The table below holds the outward shift of the neighbours and maximum gap near the Fermi level of 7 point defects in crystals that contain nitrogen, obtained from r2SCAN+rVV10 calculations performed in the unnamed plane-wave code.

```
crystal          crystal structure                                             defect  mean outward shift of neighbours (Å)  max. gap near the Fermi level (eV)
Ge2SiN4                        R3m         Ge vacancy (6-fold site), cell of 27 atoms                                  0.12                                0.64
Sc3Al3GaIn4BN12                 P3          N vacancy (site 1 of 8), cell of 23 atoms                                  0.50                                0.76
Zr2N2O                      P2_1/m                        O vacancy, cell of 39 atoms                                 -0.06                                0.97
Sc2InN3                      P-3m1  In-on-Sc antisite (site 3 of 3), cell of 48 atoms                                  0.04                                1.14
AlIn3N4                      P-43m                        N vacancy, cell of 31 atoms                                  0.00                                1.71
BN                             R3m                  B-on-N antisite, cell of 64 atoms                                  0.13                                2.26
ScAl3Ga2N6                      Cm  Sc-on-Ga antisite (site 1 of 2), cell of 36 atoms                                  0.10                                3.81
```

The maximum gap near the Fermi level and the outward shift of the neighbours show no clear relation in this table.